### Crystals of space group P6_3/mmc, band gap and volume per atom

The table lists the band gap and volume per atom of 13 crystals of space group P6_3/mmc, calculated with MS2 in VASP 6.6.1.

| crystal | band gap (eV) | volume per atom (Å³) |
|---|---|---|
| ZnSn3 | 0.00 | 23.4 |
| Ti2AlC | 0.00 | 13.8 |
| ZnPb3 | 0.00 | 26.4 |
| AlW2C | 0.00 | 12.9 |
| MgVN2 | 0.00 | 9.1 |
| MgMoN2 | 0.84 | 9.6 |
| Li3As | 0.84 | 15.6 |
| Si | 0.87 | 20.0 |
| BaLiSb | 0.88 | 31.5 |
| Li3P | 0.97 | 14.1 |
| BaLiAs | 1.15 | 26.9 |
| Li3N | 1.48 | 8.2 |
| C | 3.85 | 5.6 |

Between the volume per atom and the band gap there is no clear relation in this data.